**Calculated values of net spin moments per atom across crystals of space group R-3m**

For 6 crystals of space group R-3m, we calculated the net spin moments per atom with PBEsol, using FLEUR MaX-R8.1, and the results are collected in the table below. The calculations start from structures that had already been relaxed with r2SCAN. No calculation is needed for the mean atomic mass, which follows from the formula of each crystal.

\begin{tabular}{lrr}
\hline
crystal & net moment per atom (μB) & mean atomic mass (u) \\
\hline
CrAgO2 & 0.750 & 48 \\
Li3Fe3PdO8 & 0.959 & 28 \\
CoIr & 0.000 & 126 \\
Li3Fe3NiO8 & 0.821 & 25 \\
Li3Fe3PtO8 & 0.952 & 34 \\
CuCrO2 & 0.750 & 37 \\
\hline
\end{tabular}

In general, the net spin moment per atom is smaller where the mean atomic mass is higher, although the trend is not strict. An exception is Li3Fe3PdO8: its mean atomic mass is higher than that of Li3Fe3NiO8 (28 u against 25 u), yet its net spin moment per atom is larger (0.959 μB against 0.821 μB). The mean net spin moment per atom is 0.911 μB among the 3 crystals that contain iron and 0.500 μB among the rest.